**Computed product of resistivity and mean free path, Fermi velocity, mean nearest-neighbour distance and basal-plane Drude plasma energy of crystals of space group I4/mmm**

For 9 crystals of space group I4/mmm, the table gives the product of resistivity and mean free path, Fermi velocity, mean nearest-neighbour distance and basal-plane Drude plasma energy that Quantum ESPRESSO yields at the PBEsol level.

```
crystal  resistivity × mean free path (×10⁻¹⁶ Ω m²)  mean Fermi velocity (×10⁵ m/s)  mean nearest-neighbour distance (Å)  basal-plane Drude plasma energy (eV)
WGe2                                         21.806                            4.68                               2.6734                                 2.909
ZrGa3                                        15.164                            7.35                               2.7280                                 5.251
TiAl3                                        14.416                            4.67                               2.6958                                 4.389
Hf2Pd                                        12.135                            4.90                               2.8493                                 4.790
AlAu2                                        10.928                           11.54                               2.7232                                 7.909
NiAg2                                         8.552                            4.61                               2.6437                                 5.792
Cu2Pt                                         8.059                            7.84                               2.5062                                 7.331
Nb2W                                          5.804                            5.46                               2.7715                                 8.109
V2W                                           4.894                            4.33                               2.6080                                 7.600
```

Crystals with a larger product of resistivity and mean free path mostly have a lower basal-plane Drude plasma energy. An exception is AlAu2, whose product of resistivity and mean free path of 10.928 ×10⁻¹⁶ Ω m² is larger than that of Cu2Pt (8.059 ×10⁻¹⁶ Ω m²), while its basal-plane Drude plasma energy, 7.909 eV, is higher than that of Cu2Pt, 7.331 eV. The table places Nb2W at the top in basal-plane Drude plasma energy, with 8.109 eV, and WGe2 at the bottom, with 2.909 eV.